Density of states near the Fermi level and defect formation energy of point defects in crystals that contain tellurium

Values of density of states near the Fermi level and defect formation energy for 9 point defects in crystals that contain tellurium follow. They were calculated with rVV10 in VASP 6.6.1.

| crystal | crystal structure | defect | DOS within 0.4 eV of the Fermi level (states/eV per atom) | defect formation energy (eV) |
|---|---|---|---|---|
| Sc2GeTe2Se2 | R3m | Sc vacancy (next to 3 Se and 3 Te), cell of 27 atoms | 0.277 | 3.09 |
| ZrTe2 | CdI2 type | Te interstitial, cell of 28 atoms | 0.462 | 3.06 |
| NbMoTe4 | P-6m2 | Te interstitial, cell of 25 atoms | 0.355 | 2.85 |
| WMoTe4 | Pm | Te-on-Mo antisite (site 2 of 2), cell of 24 atoms | 0.382 | 2.39 |
| Mo4Te5Se3 | Pm | Mo vacancy (site 2 of 4), cell of 23 atoms | 0.332 | 1.98 |
| Hf3TaTeSe7 | P3m1 | Ta interstitial, cell of 37 atoms | 0.419 | 1.75 |
| P8TeSe3 | P3m1 | Se-on-P antisite (site 3 of 8), cell of 48 atoms | 0.335 | 0.17 |
| GaGe2SbTe5 | P3m1 | Ge-on-Sb antisite, cell of 36 atoms | 0.391 | 0.05 |
| InGe2SbTe5 | P3m1 | O interstitial, cell of 37 atoms | 0.348 | -0.63 |

These entries show no clear dependence of the defect formation energy on the density of states near the Fermi level. At 3.09 eV, the defect formation energy of the Sc vacancy in Sc2GeTe2Se2 is the highest defect formation energy in the table. At -0.63 eV, that of the O interstitial in InGe2SbTe5 is the lowest defect formation energy. The Mo vacancy in Mo4Te5Se3 and the Se-on-P antisite in P8TeSe3 have nearly the same density of states near the Fermi level (0.332 states/eV per atom and 0.335 states/eV per atom) but a clearly different defect formation energy (1.98 eV and 0.17 eV).

The energies given are for neutral defects, taking the pure elements as the source and sink of atoms.